Here we give the distance to the site's neighbours and change in volume per atom of 12 point defects in crystals that contain carbon. The values come from SevenNet-l3i5 calculations in SevenNet.

| crystal | crystal structure | defect | mean distance to neighbours (Å) | change in volume (%) |
|---|---|---|---|---|
| GeSn2C | Cm | Al-doped, cell of 36 atoms | 1.983 | −1.69 |
| In2CS | R3m | Zn-doped, cell of 28 atoms | 2.060 | −1.54 |
| Cs4PdPtC4 | P-3m1 | Co-doped, cell of 40 atoms | 1.855 | −0.99 |
| Zr4CN3 | R-3m | 6.25% Hf | 2.258 | −0.31 |
| TiC | rock salt | F-doped, cell of 54 atoms | 2.272 | 0.16 |
| SiC | zinc blende | Al-doped, cell of 54 atoms | 1.998 | 0.60 |
| GeC | P3m1 | B-doped, cell of 40 atoms | 2.061 | 0.66 |
| Ti2Mo2SiC3 | P6_3/mmc | 8.33% Hf | 2.258 | 0.84 |
| Al2CS | R3m | As-doped, cell of 28 atoms | 2.449 | 0.98 |
| Ti4WC5 | R-3m | 5% S | 2.324 | 1.95 |
| NbC | rock salt | Bi-doped, cell of 32 atoms | 2.323 | 2.14 |
| Hf3Nb2C5 | R-3m | S-doped, cell of 30 atoms | 2.486 | 2.63 |

Crystals with a larger distance to the site's neighbours mostly have a larger change in volume per atom as well. There are exceptions. Al-doped SiC and Zr4CN3 with 6.25% Hf are a counterexample. With 2.258 Å against 1.998 Å, Zr4CN3 with 6.25% Hf has the larger distance to the site's neighbours. But its change in volume per atom is smaller: −0.31 %, against 0.60 % for Al-doped SiC.